Calculated distance to the site's neighbours and change in volume per atom of zirconium-doped crystals

Calculations with PET-OMat-S in UPET yielded the distance to the site's neighbours and change in volume per atom of 7 zirconium-doped crystals, which are listed below.

| crystal | crystal structure | defect | mean distance to neighbours (Å) | change in volume (%) |
|---|---|---|---|---|
| Ta2O5 | Cmmm | Zr-doped, cell of 28 atoms | 2.0934 | 1.54 |
| LiNbZnO4 | P4_322 | Zr-doped, cell of 28 atoms | 2.1121 | 1.39 |
| HfTi3C2N2 | Pm | Zr-doped, cell of 32 atoms | 2.2239 | 1.89 |
| TaCo2 | cubic Laves | Zr-doped, cell of 24 atoms | 2.8574 | 1.07 |
| NbIr | P4/mmm | Zr-doped, cell of 32 atoms | 2.8906 | 0.65 |
| HfNi2 | cubic Laves | Zr-doped, cell of 24 atoms | 2.9027 | 0.23 |
| Au | fcc | Zr-doped, cell of 27 atoms | 2.9261 | 0.72 |

The change in volume per atom is largest for Zr-doped HfTi3C2N2 (1.89 %) and smallest for Zr-doped HfNi2 (0.23 %). The distance to the site's neighbours tends to be smaller where the change in volume per atom is larger, although the trend is not strict. An exception is Zr-doped HfTi3C2N2: its change in volume per atom (1.89 %) is larger than that of Zr-doped Ta2O5 (1.54 %), yet its distance to the site's neighbours (2.2239 Å) is larger than that of Zr-doped Ta2O5 (2.0934 Å).